# Computed minimum direct gap and ionisation energy for films with (100) faces

For 15 films with (100) faces, the minimum direct gap and ionisation energy were calculated with r2SCAN in the unnamed plane-wave code and are given in the table. All crystal structures had previously been relaxed using PBE.

| crystal | crystal structure | film | minimum direct gap (eV) | ionisation energy (eV) |
|---|---|---|---|---|
| Sr4As2O(100) | I4/mmm | 9.7 Å | 0.738 | 2.639 |
| GaIn4Bi5(100) | I-4m2 | 9.6 Å | 0.219 | 4.288 |
| In3Cu5O4(100) | P2 | 4.5 Å | 0.523 | 4.402 |
| CuAsS(100) | Pnma | 17.1 Å | 0.287 | 4.456 |
| Pb6Te2SeS3(100) | C2/m | 13.2 Å | 1.206 | 4.853 |
| Sc2GeTe3Se(100) | Imm2 | 11.6 Å | 0.944 | 4.910 |
| Si2GeC(100) | Pmn2_1 | 10.0 Å | 0.728 | 5.029 |
| GaIn2As2N(100) | Imm2 | 5.9 Å | 1.030 | 5.095 |
| In5AsN4(100) | Imm2 | 3.7 Å | 1.692 | 5.439 |
| BiSbSe3(100) | Pnma | 11.6 Å | 1.348 | 5.539 |
| MgZn3Cd2O6(100) | C2 | 10.1 Å | 1.346 | 5.897 |
| KLaHf2O6(100) | Imm2 | 11.7 Å | 4.278 | 6.164 |
| Al2O3(100) | Pbcn | 10.6 Å | 4.671 | 6.410 |
| SnO2(100) | P4_2/nmc | 7.2 Å | 0.928 | 7.035 |
| TiWO5(100) | Pmn2_1 | 3.8 Å | 3.064 | 7.288 |

Crystals with a higher ionisation energy tend to have a larger minimum direct gap. An exception appears when SnO2(100) is compared with In5AsN4(100). With an ionisation energy of 7.035 eV against 5.439 eV, SnO2(100) has the higher ionisation energy, while its minimum direct gap (0.928 eV) is smaller than that of In5AsN4(100) (1.692 eV). The 4 crystals that contain arsenic have a mean ionisation energy of 4.407 eV. The others have a mean ionisation energy of 5.620 eV.